Density and lattice parameter a of crystals of space group R-3

This table holds calculated density and lattice parameter a for 9 crystals of space group R-3. The method was rigid-ion Morse, and the program was LAMMPS.

```
crystal,density (g/cm³),a (Å)
TiSn3O8,6.82,7.089
BaSnO3,6.23,5.632
SrSnO3,5.69,5.567
MgSnO3,5.54,5.282
ZrTiZn2O6,5.47,5.221
BaTiO3,5.20,5.406
CaSnO3,5.14,5.474
ZrMnO3,5.08,5.468
Sc4Ti3O12,4.11,5.168
```

TiSn3O8 has the largest lattice parameter a in the table, 7.089 Å. The smallest belongs to Sc4Ti3O12, with 5.168 Å. As a rule, though not in every case, the crystals with a higher density also have a larger lattice parameter a.

An exception is MgSnO3. Its density, 5.54 g/cm³, is higher than that of CaSnO3, 5.14 g/cm³, but its lattice parameter a, 5.282 Å, is smaller than the 5.474 Å of CaSnO3. For MgSnO3 5.282 Å, CaSnO3 5.474 Å, SrSnO3 5.567 Å, BaSnO3 5.632 Å, which differ only in one element from the same group, the lattice parameter a rises steadily.